Band gaps for a set of crystals that contain cadmium

LDA calculations performed in SIESTA provide the band gaps of the 11 crystals that contain cadmium collected here. All values refer to crystal structures that had been relaxed with r2SCAN in an earlier step. The mean atomic mass is not a result of the calculations but follows directly from the chemical formula.

| crystal | structure | band gap (eV) | mean atomic mass (u) |
|---|---|---|---|
| Cd3Bi2 | Pn-3m | 0.000 | 151 |
| Cd3Hg3Te4S2 | Pm | 0.000 | 126 |
| Cd2Pb3Se5 | C2/m | 0.429 | 124 |
| CdCu2GeTe4 | I-4 | 0.000 | 103 |
| ZnCd3HgSe5 | Cc | 0.194 | 100 |
| GaCd2AgO4 | Ama2 | 0.000 | 58 |
| GaCd2AgO4 | Aem2 | 0.000 | 58 |
| Sr2CdWO6 | Fm-3m | 2.955 | 57 |
| CdSnO3 | R3c | 0.680 | 56 |
| MgCdSi2As2P2 | P-4 | 1.369 | 51 |
| CdO2 | Pa-3 | 1.186 | 48 |

- A higher mean atomic mass is, for most entries, accompanied by a smaller band gap.
- This does not apply to every pair. Cd2Pb3Se5 has a higher mean atomic mass than GaCd2AgO4 (Ama2) (124 u and 58 u) and nevertheless a larger band gap (0.429 eV and 0.000 eV).
- The tendency is also not followed by Sr2CdWO6 relative to CdO2. The mean atomic mass is higher for Sr2CdWO6 (57 u) than for CdO2 (48 u), whereas the band gap is larger for Sr2CdWO6 (2.955 eV) than for CdO2 (1.186 eV).